The table lists the change in volume per atom and distance to the site's neighbours of 12 point defects in crystals that contain germanium. All values were calculated with PET-OMat-S in UPET.

```
crystal	crystal structure	defect	change in volume (%)	mean distance to neighbours (Å)
GeSn2C	P-4m2	Sb-doped, cell of 32 atoms	1.869	2.7888
TaSi3Ge4	P-43m	8.33% Al	0.360	2.5426
Si2Ge3Pb	Cm	25% Al	1.154	2.5012
Si3GeC2	P3m1	Bi-doped, cell of 24 atoms	3.935	2.3284
Si5GeN8	I-4	12.5% S	9.786	2.1958
GeSnO4	I-4m2	Bi-doped, cell of 30 atoms	3.248	2.1903
Si4Ge5Sn	Cm	C-doped, cell of 30 atoms	-4.466	2.0760
GeSn3O8	Cmmm	Sb-doped, cell of 24 atoms	1.081	2.0520
Si3Ge3N8	Pm	In-doped, cell of 28 atoms	5.087	2.0309
CdGeO3	R-3c	Sb-doped, cell of 40 atoms	2.548	2.0195
GeO2	P4_2/mnm	Pt-doped, cell of 24 atoms	1.985	1.9974
NaGe2N3	Cmc2_1	O-doped, cell of 36 atoms	0.044	1.8689
```

Of the crystals listed, Sb-doped GeSn2C has the largest distance to the site's neighbours, at 2.7888 Å. The smallest distance to the site's neighbours belongs to O-doped NaGe2N3, at 1.8689 Å. The change in volume per atom varies without a clear dependence on the distance to the site's neighbours. Averaged over the 3 crystals that contain nitrogen, the distance to the site's neighbours is 2.0319 Å. For the rest of the table the mean is 2.2774 Å. With 2.1958 Å and 2.1903 Å, the distances to the site's neighbours of Si5GeN8 with 12.5% S and Bi-doped GeSnO4 are close. Their changes in volume per atom of 9.786 % and 3.248 % are not.